Crystals of three elements and their calculated formation energy, density and mean nearest-neighbour distance

Listed below are the formation energy, density and mean nearest-neighbour distance of 9 crystals of three elements. The values were calculated with SevenNet at the SevenNet-l3i5 level. Unlike the other quantities, the mean atomic mass is fixed by the chemical formula and requires no calculation.

| crystal | structure | formation energy (eV/atom) | mean atomic mass (u) | density (g/cm³) | mean nearest-neighbour distance (Å) |
|---|---|---|---|---|---|
| PbZrO3 | cubic perovskite | -2.38 | 69.3 | 7.710 | 2.279 |
| Ga3SbAs2 | Cm | -0.26 | 80.1 | 5.190 | 2.521 |
| Ta2NbN3 | P-6 | -1.16 | 82.8 | 11.736 | 2.093 |
| Ga2SbAs | P-6m2 | 0.03 | 84.0 | 6.209 | 2.727 |
| BaMo2As2 | I4/mmm | -0.55 | 95.8 | 6.873 | 2.748 |
| In3CuAg | P3m1 | 0.03 | 103.2 | 7.864 | 2.806 |
| HfMo2N3 | P-6m2 | -0.73 | 68.7 | 10.714 | 2.197 |
| In2Pb3O6 | I4/mmm | -1.13 | 86.1 | 8.588 | 2.218 |
| InBiO3 | Pnma | -1.37 | 74.4 | 8.698 | 2.215 |

The 3 crystals that contain oxygen show a mean formation energy of -1.63 eV/atom, compared with -0.44 eV/atom for the remaining ones. As a general tendency, crystals whose formation energy is higher also have a larger mean nearest-neighbour distance. An exception is provided by HfMo2N3 and PbZrO3: HfMo2N3 has the higher formation energy (-0.73 eV/atom against -2.38 eV/atom), yet its mean nearest-neighbour distance is smaller (2.197 Å against 2.279 Å).